Density and volume per atom of crystals of space group R3m

This entry collects 18 crystals of space group R3m. For each one I list the density and volume per atom, calculated in CP2K at the LDA level.

```
crystal    density (g/cm³)  volume per atom (Å³)
BiSb                 8.569                 32.05
ZrTiPb2O6            8.321                 12.96
Sn2Sb2Te5            6.521                 31.66
Ga4InSbN4            6.378                 14.88
CdHgS2               6.369                 24.58
Ge2SiN4              5.971                  9.11
InB3As2N2            5.640                 11.97
Al2In2BN5            5.375                 11.26
ScInN2               5.372                 14.51
GaBN2                5.339                  8.44
Cd2PI                5.288                 30.04
SiGe2Sn              5.096                 23.79
ScSbO3               5.084                 14.03
Mg2Zn5O7             4.994                 11.58
MgSnSb2              4.803                 33.41
Sc4GeC2              3.717                 17.64
Mg2TeSe              3.611                 29.34
Al4GaAsP4            3.065                 20.39
```

- Sorting by the density does not bring the volume per atom into any recognisable order.
- The density follows from two numbers, the mean atomic mass in u and the volume per atom in Å³. Dividing the first by the second and multiplying by 1.6605 gives g/cm³.
- I get the lowest density for Al4GaAsP4 (3.065 g/cm³) and the highest density for BiSb (8.569 g/cm³).
- Similar density, different volume per atom: GaBN2 has 5.339 g/cm³ and 8.44 Å³, Cd2PI has 5.288 g/cm³ and 30.04 Å³.

A caveat: calculations of this kind don't show which of these crystals can be made, and a few exist only in theory.